### Calculated band gap, electron affinity and ionisation energy of films with (11-20) faces

In GPAW, with HSE06@PBE, the band gap, electron affinity and ionisation energy were calculated for 11 films with (11-20) faces, and the table reports the results. Structures used here come from an earlier relaxation with PBE.

| crystal | crystal structure | film | band gap (eV) | electron affinity (eV) | ionisation energy (eV) |
|---|---|---|---|---|---|
| GaInAsP(11-20) | R3m | 12.4 Å | 1.53 | 3.903 | 5.432 |
| Al2InN3(11-20) | P3m1 | 4.9 Å | 1.83 | 4.070 | 5.895 |
| MgCdTe2(11-20) | R3m | 7.0 Å | 2.52 | 3.419 | 5.941 |
| CsRbH2(11-20) | R-3m | 11.0 Å | 2.95 | 0.776 | 3.728 |
| BaSrO2(11-20) | R-3m | 7.6 Å | 3.03 | 1.072 | 4.098 |
| MgZnSeS(11-20) | P3m1 | 8.1 Å | 3.56 | 3.320 | 6.878 |
| Ga2O3(11-20) | R-3 | 10.2 Å | 3.65 | 5.412 | 9.057 |
| MgZn2SeS2(11-20) | P3m1 | 4.0 Å | 3.79 | 3.104 | 6.897 |
| Li2TaSbO6(11-20) | R-3 | 10.4 Å | 3.96 | 4.455 | 8.419 |
| AlN(11-20) | – | 11 Å, Al at the surface | 4.20 | 2.491 | 6.694 |
| BN(11-20) | wurtzite | 11.5 Å | 5.45 | 2.130 | 7.584 |

Taken over the whole table, a higher ionisation energy is mostly found together with a larger band gap. With a band gap of 4.20 eV, AlN(11-20) exceeds Ga2O3(11-20) (3.65 eV) in this respect, yet the ionisation energy of AlN(11-20), 6.694 eV, is lower than that of Ga2O3(11-20), 9.057 eV. Another exception is CsRbH2(11-20) compared with GaInAsP(11-20). Although the band gap of CsRbH2(11-20) is larger (2.95 eV versus 1.53 eV), its ionisation energy (3.728 eV) is lower than that of GaInAsP(11-20) (5.432 eV). The band gap ranges from 1.53 eV for GaInAsP(11-20) to 5.45 eV for BN(11-20).